Table of density, Debye temperature and Young's modulus for a set of crystals of three elements

This report covers 11 crystals of three elements. Their density, Debye temperature and Young's modulus were obtained from MACE-MPA-0+D3(BJ) calculations carried out in MACE 0.3.16 and are given in the following table. It should be stated that the mean atomic mass follows from the formula alone and is not a calculated quantity.

```
crystal	structure	mean atomic mass (u)	density (g/cm³)	elastic Debye temperature (K)	Young's modulus (GPa)
Ta2Te2S9	Fdd2	69.7	5.005	164	26
TaNbSb2	Imm2	129.3	10.307	332	202
GaAlP2	P3m1	39.7	3.237	444	112
SrLi4N2	I4_1/amd	20.5	2.577	457	71
SrCaO2	R-3m	39.9	4.312	529	168
HfGeO4	P2_1/c	52.5	7.972	532	258
MgSiO3	C2/m	20.1	3.618	683	178
GaAlN2	P3m1	31.2	4.726	708	267
GeSiC2	P-4m2	31.2	4.626	786	323
ZrSi3O8	P2/m	25.3	4.626	938	405
TiSiO4	Cmmm	23.3	4.257	965	395
```

On the whole, Young's modulus and Debye temperature move in the same direction across the table, although individual crystals depart from this. One departure from the trend concerns TaNbSb2 and SrLi4N2. With a Young's modulus of 202 GPa, TaNbSb2 lies above SrLi4N2 at 71 GPa, but its Debye temperature, 332 K, is lower than that of SrLi4N2, 457 K. For the 4 entries that contain silicon, the mean Debye temperature amounts to 843 K, as against 452 K for the remainder.